# Lattice parameter a, Poisson's ratio and shear modulus across crystals with the half-Heusler structure, calculated values

The lattice parameter a, Poisson's ratio and shear modulus of 7 crystals with the half-Heusler structure are tabulated below. I obtained them from calculations with rSCAN, carried out in GPAW 26.7.0.

```
crystal  a (Å)  Poisson's ratio  shear modulus (GPa)
TiNiGe   5.612             0.26                94.61
TiNiSn   5.897             0.26                76.98
LiZnP    5.704             0.18                57.50
TiPdGe   5.912             0.33                55.67
LiZnAs   5.907             0.19                46.77
NaLiS    6.178             0.31                15.06
RbKTe    8.372             0.30                 5.90
```

The data show an inverse link between lattice parameter a and shear modulus, although some crystals may not follow it. One exception is TiNiSn: its lattice parameter a is larger than that of LiZnP (5.897 Å against 5.704 Å), yet its shear modulus is higher (76.98 GPa against 57.50 GPa). No crystal in the table exceeds RbKTe in lattice parameter a (8.372 Å), and none falls below TiNiGe (5.612 Å). TiNiGe and LiZnP have nearly the same lattice parameter a (5.612 Å and 5.704 Å) but clearly different shear moduli (94.61 GPa and 57.50 GPa).